Calculated density of states near the Fermi level and surface energy for films with (100) faces

The table lists 20 films with (100) faces with their density of states near the Fermi level and surface energy, calculated with PBE in VASP 6.6.1.

| crystal | crystal structure | film | DOS within 0.2 eV of the Fermi level (states/eV per atom) | surface energy (J/m²) |
|---|---|---|---|---|
| Si5Ge3C2(100) | I-4m2 | 7.1 Å | 0.220 | 0.87 |
| CrMoO4(100) | Cmmm | 13.0 Å | 0.408 | 0.92 |
| Ni2WMo2(100) | C2/m | 11.9 Å | 0.899 | 2.73 |
| Mn2AlAs(100) | P2_1 | 14.1 Å | 0.696 | 1.35 |
| NbNi3(100) | I4/mmm | 5.5 Å | 1.208 | 2.54 |
| Co2NiSi6(100) | I4/mmm | 7.6 Å | 0.536 | 1.58 |
| Ti2N(100) | rutile | 5.0 Å | 1.529 | 2.62 |
| IrO2(100) | P4_2/mnm | 9.1 Å | 0.761 | 1.92 |
| ZrVSi(100) | P4/nmm | 9.2 Å | 0.875 | 2.47 |
| TiNiSi(100) | P4/nmm | 9.0 Å | 0.938 | 2.39 |
| YTiSi(100) | P4/nmm | 4.0 Å | 0.818 | 1.48 |
| ScCu3(100) | I4/mmm | 7.9 Å | 0.618 | 1.32 |
| Hf2VC3(100) | C2/m | 6.8 Å | 0.280 | 1.52 |
| ZrSi(100) | Pnma | 14.0 Å | 0.543 | 2.33 |
| CaN2(100) | I4/mmm | 9.0 Å | 0.593 | 0.55 |
| ScCuP2(100) | P4/nmm | 7.2 Å | 0.343 | 1.30 |
| TiGe2(100) | Fddd | 3.8 Å | 0.691 | 1.36 |
| TiPt(100) | Pmma | 4.6 Å | 1.554 | 1.73 |
| ZrTe(100) | Pnma | 7.4 Å | 0.672 | 0.97 |
| NbMo2(100) | Fmmm | 8.0 Å | 1.058 | 3.08 |

A higher density of states near the Fermi level tends to go with a higher surface energy in this table. ZrTe(100) and Hf2VC3(100) go against this tendency: ZrTe(100) has the higher density of states near the Fermi level (0.672 states/eV per atom against 0.280 states/eV per atom), yet its surface energy, 0.97 J/m², is lower than that of Hf2VC3(100), 1.52 J/m². TiPt(100) has the highest density of states near the Fermi level in the table, 1.554 states/eV per atom, and Si5Ge3C2(100) the lowest, 0.220 states/eV per atom. A mean density of states near the Fermi level of 1.106 states/eV per atom holds for the 5 crystals that contain titanium, against 0.647 states/eV per atom for the rest.